### Computed density of states near the Fermi level and defect formation energy across point defects in crystals that contain tantalum

Here we compare density of states near the Fermi level and defect formation energy for 16 point defects in crystals that contain tantalum. The values come from calculations with PBEsol, run in VASP.

\begin{tabular}{lrrrr}
\hline
crystal & crystal structure & defect & DOS within 0.4 eV of the Fermi level (states/eV per atom) & defect formation energy (eV) \\
\hline
ScTaC2 & Pmmn & Sc vacancy, cell of 31 atoms & 0.25 & 7.8 \\
Hf2Ta3C5 & C2/m & Hf vacancy, cell of 29 atoms & 0.24 & 6.4 \\
TaNb2N3 & Amm2 & N vacancy (next to 2 Nb and 4 Ta), cell of 29 atoms & 0.22 & 4.9 \\
Ta2NbSi6 & C222 & Nb vacancy, cell of 35 atoms & 0.30 & 3.9 \\
Ta2NbN3 & Amm2 & Nb vacancy, cell of 29 atoms & 0.21 & 3.8 \\
HfTa2Nb3N6 & Amm2 & N vacancy (next to 3 Nb and 3 Ta), cell of 23 atoms & 0.32 & 2.9 \\
TiTaB4 & P6/mmm & Ta vacancy, cell of 23 atoms & 0.16 & 2.9 \\
TaNbAl6 & Cmmm & Al vacancy (site 1 of 3), cell of 31 atoms & 0.30 & 2.3 \\
TiTaC2 & R-3m & O interstitial, cell of 29 atoms & 0.28 & 1.9 \\
ZrTaTe2Se2 & P2/m & Zr-on-Se antisite, cell of 24 atoms & 0.53 & 1.7 \\
CaTaFe4 & F-43m & Ca vacancy, cell of 23 atoms & 0.91 & 1.3 \\
TaInSe2 & P-6m2 & In vacancy, cell of 35 atoms & 0.44 & 0.7 \\
TaW6Mo & P2/m & Mo-on-Ta antisite, cell of 32 atoms & 0.45 & 0.2 \\
TaTeF2 & P4/mmm & Ta vacancy, cell of 31 atoms & 0.46 & -0.8 \\
Ti3TaAl8 & Cm & N interstitial, cell of 25 atoms & 0.47 & -1.3 \\
TaNbC & P3m1 & O interstitial, cell of 28 atoms & 0.41 & -3.0 \\
\hline
\end{tabular}

As a rule, a higher defect formation energy goes with a lower density of states near the Fermi level. Some crystals may not follow it. The Zr-on-Se antisite in ZrTaTe2Se2 goes against this. Its defect formation energy is higher than that of the O interstitial in TaNbC, 1.7 eV against -3.0 eV. Yet its density of states near the Fermi level is higher: 0.53 states/eV per atom against 0.41 states/eV per atom. Compare the two ends. The Sc vacancy in ScTaC2 shows the highest defect formation energy, 7.8 eV. The O interstitial in TaNbC shows the lowest defect formation energy, -3.0 eV.

For these defects, the charge is zero. Their energies are given for exchange of atoms with the pure elements.